Films that contain gold: work function and density of states near the Fermi level

For 9 films that contain gold, work function and density of states near the Fermi level were computed with VASP at the LDA level and are collected below. Geometry relaxation had been carried out with r2SCAN before these calculations.

```
crystal          crystal structure    film  work function (eV)  DOS within 0.2 eV of the Fermi level (states/eV per atom)
AuW(110)                 CsCl type  18.1 Å               5.389                                                       1.07
AuO(001)                      C2/c   7.7 Å               6.199                                                       0.83
Sc3AuRu2(101)               P4/mmm  12.3 Å               3.653                                                       0.56
CuAuSn2(11-20)                P312   7.3 Å               4.467                                                       0.53
CuAuSnBi(11-20)               P3m1   8.7 Å               4.648                                                       0.45
Ga2Au(111)            antifluorite   7.0 Å               4.404                                                       0.43
Li2GaAu(110)                 F-43m   6.5 Å               3.979                                                       0.38
Ag8Au(110)                  I4/mmm  12.2 Å               4.685                                                       0.31
Ag3Au2(0001)                  R-3m  11.8 Å               4.980                                                       0.29
```

Across these crystals, density of states near the Fermi level does not follow work function in any evident way. The highest density of states near the Fermi level in the table belongs to AuW(110) (1.07 states/eV per atom), the lowest to Ag3Au2(0001) (0.29 states/eV per atom).